For 8 crystals that contain nickel, the longitudinal speed of sound, Poisson's ratio and minimum optical phonon frequency were calculated with MACE-MPA-0 in MACE and collected in the table below.

| crystal | structure | longitudinal speed of sound (km/s) | Poisson's ratio | min. optical phonon at Γ (cm⁻¹) |
|---|---|---|---|---|
| Co2NiRu | P4/mmm | 6.2 | 0.2781 | 147.3 |
| MnFe2Ni5 | C222 | 5.9 | 0.2767 | 119.9 |
| Al3NiCuRu | P3m1 | 6.1 | 0.3409 | 115.2 |
| NiPdSi | P3m1 | 5.0 | 0.3700 | 109.3 |
| Zr2Co3Ni | R-3m | 5.5 | 0.3507 | 97.0 |
| InNi6Sn | P-6m2 | 5.1 | 0.3237 | 88.4 |
| Hf2CoNi3Si4 | C222 | 5.7 | 0.2890 | 75.2 |
| Mn2Ni3Au3 | P-4m2 | 4.2 | 0.3415 | 71.2 |

A higher minimum optical phonon frequency tended to go with a higher longitudinal speed of sound in this table. Not every pair followed it. NiPdSi had a higher minimum optical phonon frequency than Hf2CoNi3Si4 (109.3 cm⁻¹ against 75.2 cm⁻¹), but a longitudinal speed of sound of 5.0 km/s, which was lower than the 5.7 km/s of Hf2CoNi3Si4.